We calculate the formation energy and band gap of 7 crystals of space group P2 that contain oxygen with PBEsol, using GPAW 26.7.0, and collect the values in the table below.

| crystal | formation energy (eV/atom) | band gap (eV) |
|---|---|---|
| Hf2TiSnO8 | -2.948 | 2.97 |
| ZrGePbO6 | -1.754 | 2.23 |
| Ag6BiSbO8 | -0.513 | 0.00 |
| K5NaSb2O8 | -1.613 | 1.91 |
| HfSiSnO6 | -2.403 | 3.49 |
| FeNiW2O8 | -1.754 | 0.00 |
| TaNbAl2O8 | -2.923 | 3.30 |

The table shows a tendency for the band gap to decrease as the formation energy increases. Counter to this tendency, the band gap of HfSiSnO6 (3.49 eV) is larger than that of Hf2TiSnO8 (2.97 eV), even though the formation energy of HfSiSnO6 is higher (-2.403 eV/atom vs -2.948 eV/atom).